Calculated density of states near the Fermi level and work function of films with (10-10) faces

The table below lists the density of states near the Fermi level and work function of 14 films with (10-10) faces, all calculated at the r2SCAN+rVV10 level with VASP. Structural relaxation had been carried out in advance with r2SCAN.

| crystal | crystal structure | film | DOS within 0.2 eV of the Fermi level (states/eV per atom) | work function (eV) |
|---|---|---|---|---|
| AlP(10-10) | NiAs type | 12.4 Å | 0.14 | 5.9 |
| NiSe(10-10) | NiAs type | 15.8 Å | 0.63 | 5.2 |
| IrRu(10-10) | P-3m1 | 9.4 Å | 1.29 | 5.2 |
| NiAs(10-10) | NiAs type | 15.6 Å | 0.52 | 5.1 |
| FePdTe2(10-10) | P-3m1 | 10.3 Å | 0.56 | 5.0 |
| TaW6(10-10) | R-3 | 10.3 Å | 0.64 | 4.7 |
| TaN(10-10) | P-62m | 16.5 Å | 0.22 | 4.7 |
| VMoN2(10-10) | P-3m1 | 9.6 Å | 0.48 | 4.4 |
| RhB(10-10) | NiAs type | 8.7 Å | 0.22 | 4.4 |
| TiMoC2(10-10) | R-3m | 5.3 Å | 0.49 | 4.2 |
| ZrTi2N3(10-10) | P-3m1 | 8.0 Å | 0.45 | 4.1 |
| RhPb(10-10) | P6/mmm | 13.1 Å | 0.59 | 4.1 |
| NbMo2(10-10) | P-3m1 | 15.5 Å | 0.67 | 4.1 |
| NbN(10-10) | NiAs type | 7.7 Å | 0.43 | 3.7 |

No evident connection between the work function and the density of states near the Fermi level emerges from these values. The density of states near the Fermi level ranges from 0.14 states/eV per atom for AlP(10-10) to 1.29 states/eV per atom for IrRu(10-10).